Crystals that contain aluminium compared by volume per atom and density

The table lists the volume per atom and density of 11 crystals that contain aluminium, all calculated with PBEsol in VASP 6.6.1.

```
crystal       structure  volume per atom (Å³)  density (g/cm³)
AlCuIr             Pmmm                16.062              9.7
AlCuSn             I4mm                17.644              6.6
Al2In2Bi2AsP       Cmm2                28.978              5.8
NbAlO4            P-4m2                 9.726              5.2
TiAl2Co          P4/mmm                13.637              4.9
AlIn7Sb2P6           Pm                26.812              4.9
Al7InN8           P-3m1                 9.068              4.8
Al5Ga3             C2/m                16.586              4.3
AlIn3P4              Cm                24.036              4.3
TiAlSi             Amm2                14.761              3.9
KAlTe2             P3m1                38.247              3.5
```

The volume per atom does not follow the density in any clear way across these crystals. Mean atomic mass over volume per atom gives the density. For masses in u and volumes in Å³, the conversion to g/cm³ uses a factor of 1.6605.